This table reports calculated energy above the bulk, mean nearest-neighbour distance, ionisation energy and layer spacing for 14 sheets that contain oxygen. The calculations were made with rVV10 in the unnamed plane-wave code.

| crystal | form | energy above the bulk (J/m²) | mean nearest-neighbour distance (Å) | ionisation energy (eV) | layer spacing (Å) |
|---|---|---|---|---|---|
| SnPbO2 | 2 layers | 0.5 | 2.267 | 4.5 | 5.0791 |
| PdPtTe4O10 | 2 layers | 0.9 | 1.947 | 4.5 | 5.0744 |
| Tl2O | 4 layers | 0.4 | 2.578 | 4.8 | 6.3671 |
| CaCl2O4 | 2 layers | 0.4 | 1.728 | 4.9 | 6.1681 |
| SnO | 4 layers | 0.4 | 2.163 | 5.1 | 5.9153 |
| Sn2O3 | 2 layers | 0.5 | 2.113 | 5.3 | 6.4936 |
| NbBr2O | 2 layers | 0.3 | 2.258 | 5.8 | 6.7135 |
| CrClO | 2 layers | 0.3 | 2.111 | 5.9 | 7.6994 |
| PbSeO3 | 3 layers | 1.0 | 1.880 | 6.0 | 4.2094 |
| AgNO2 | 2 layers | 0.5 | 1.483 | 6.6 | 3.5639 |
| Al2Si4O11 | 2 layers | 0.3 | 1.644 | 7.1 | 9.3350 |
| BiBrO | 3 layers | 0.4 | 2.652 | 7.3 | 8.2651 |
| MoO3 | 2 layers | 0.4 | 1.777 | 8.5 | 7.1043 |
| HfW2O8 | 2 layers | 0.6 | 1.812 | 9.0 | 5.9030 |

Of the crystals in the table, Al2Si4O11 has the largest layer spacing (9.3350 Å) and AgNO2 the smallest (3.5639 Å). The table shows a general trend of lower energies above the bulk in crystals with larger layer spacings.

Compared with SnO, Sn2O3 has a larger layer spacing, 6.4936 Å against 5.9153 Å. Its energy above the bulk, however, is higher: 0.5 J/m² for Sn2O3 and 0.4 J/m² for SnO. Although the layer spacing is almost equal for SnPbO2 (5.0791 Å) and PdPtTe4O10 (5.0744 Å), the energy above the bulk is 0.5 J/m² for SnPbO2 and 0.9 J/m² for PdPtTe4O10.